The following table holds the change in volume per atom and distance to the site's neighbours of 14 arsenic-doped crystals that contain tellurium. All values come from calculations with PBEsol in the unnamed plane-wave code.

<table>
<tr><th>crystal</th><th>crystal structure</th><th>defect</th><th>change in volume (%)</th><th>mean distance to neighbours (Å)</th></tr>
<tr><td>CsTe2O6</td><td>R-3m</td><td>As-doped, cell of 36 atoms</td><td>−3.624</td><td>1.8851</td></tr>
<tr><td>CdTe</td><td>P3_121</td><td>As-doped, cell of 24 atoms</td><td>−1.958</td><td>2.5916</td></tr>
<tr><td>Cd5Te2SeS2</td><td>R3m</td><td>As-doped, cell of 30 atoms</td><td>−1.781</td><td>2.5566</td></tr>
<tr><td>FeTe2</td><td>Pnnm</td><td>As-doped, cell of 24 atoms</td><td>−1.727</td><td>2.4378</td></tr>
<tr><td>ZnTe</td><td>zinc blende</td><td>As-doped, cell of 32 atoms</td><td>−1.711</td><td>2.3949</td></tr>
<tr><td>CdCu2GeTe4</td><td>I-42m</td><td>As-doped, cell of 32 atoms</td><td>−1.677</td><td>2.4271</td></tr>
<tr><td>AgInTe2</td><td>I-42d</td><td>As-doped, cell of 32 atoms</td><td>−1.655</td><td>2.5624</td></tr>
<tr><td>In4CuAg3Te8</td><td>P-4</td><td>As-doped, cell of 32 atoms</td><td>−1.613</td><td>2.5231</td></tr>
<tr><td>Cd4TeSe2S</td><td>Pm</td><td>As-doped, cell of 32 atoms</td><td>−1.533</td><td>2.5842</td></tr>
<tr><td>AlAgTe2</td><td>I-42d</td><td>As-doped, cell of 32 atoms</td><td>−1.501</td><td>2.4747</td></tr>
<tr><td>Mg2AlAgTe4</td><td>I-42m</td><td>As-doped, cell of 40 atoms</td><td>−1.161</td><td>2.5290</td></tr>
<tr><td>Ga2Te3</td><td>I4_1md</td><td>As-doped, cell of 30 atoms</td><td>−1.062</td><td>2.4084</td></tr>
<tr><td>Sn4TeSe2S5</td><td>Cm</td><td>As-doped, cell of 24 atoms</td><td>0.748</td><td>2.7543</td></tr>
<tr><td>MnCoTeC</td><td>Pmn2_1</td><td>As-doped, cell of 32 atoms</td><td>2.804</td><td>2.4183</td></tr>
</table>

The largest value of the distance to the site's neighbours belongs to As-doped Sn4TeSe2S5 (2.7543 Å) and the smallest to As-doped CsTe2O6 (1.8851 Å). We find no clear connection between the distance to the site's neighbours and the change in volume per atom here.